# Density, band gap and mean nearest-neighbour distance for a set of crystals that contain oxygen

The table lists the density, band gap and mean nearest-neighbour distance of 12 crystals that contain oxygen, calculated with AM05 in SIESTA. Band gaps calculated with AM05 are usually smaller than measured ones.

```
crystal	structure	density (g/cm³)	band gap (eV)	mean nearest-neighbour distance (Å)
NaO	CsCl type	2.82	0.000	2.462
ZrHfW2O8	P2/m	8.87	0.000	2.006
K2LiOs2O6	R-3	6.12	0.000	2.142
SrTiO3	cubic perovskite	5.12	1.796	2.114
Ta2O5	Cmmm	7.62	1.993	1.933
Ba2CuClO2	R-3m	4.51	2.472	2.308
Mg3ZnO4	Cmmm	4.38	3.277	2.116
SrCaO2	R-3m	4.31	3.292	2.464
Ba3SrTa2O9	P-3m1	7.16	3.403	2.173
TaBO4	I4_1/amd	8.00	3.473	1.569
Zr3HfO8	P1	6.91	3.602	2.080
KLaZr2O6	I-42m	5.51	3.604	2.195
```

A comparison of the band gap and density columns reveals no consistent trend.